Values of density and volume per atom were calculated for 10 crystals of space group Cmmm using PET-MAD-S 1.6 in UPET 0.3.1 and are tabulated here. No calculation is needed for the mean atomic mass, which is fixed by the formula.

<table>
<tr><th>crystal</th><th>density (g/cm³)</th><th>volume per atom (Å³)</th><th>mean atomic mass (u)</th></tr>
<tr><td>TaW4Mo3</td><td>15.53</td><td>16.1</td><td>151</td></tr>
<tr><td>ZrHfN</td><td>9.99</td><td>15.7</td><td>95</td></tr>
<tr><td>CrMo</td><td>9.04</td><td>13.6</td><td>74</td></tr>
<tr><td>MoSiGe</td><td>7.70</td><td>14.1</td><td>66</td></tr>
<tr><td>Al6NiCu2Ru3</td><td>6.97</td><td>12.9</td><td>54</td></tr>
<tr><td>La4TeSO4</td><td>6.16</td><td>21.0</td><td>78</td></tr>
<tr><td>W2MoO9</td><td>5.64</td><td>14.9</td><td>51</td></tr>
<tr><td>ZnCdF4</td><td>5.27</td><td>13.3</td><td>42</td></tr>
<tr><td>CoNi3Si8</td><td>5.00</td><td>12.7</td><td>38</td></tr>
<tr><td>Ti4Si3Ge</td><td>4.87</td><td>14.8</td><td>44</td></tr>
</table>

La4TeSO4 shows the largest volume per atom in the table (21.0 Å³). The smallest volume per atom belongs to CoNi3Si8 (12.7 Å³). There is a positive tendency: where the mean atomic mass is higher, the volume per atom is usually larger. Compare CrMo and W2MoO9: the mean atomic mass is 74 u for CrMo and 51 u for W2MoO9, so CrMo has the higher mean atomic mass. Its volume per atom is nevertheless smaller, at 13.6 Å³ against 14.9 Å³.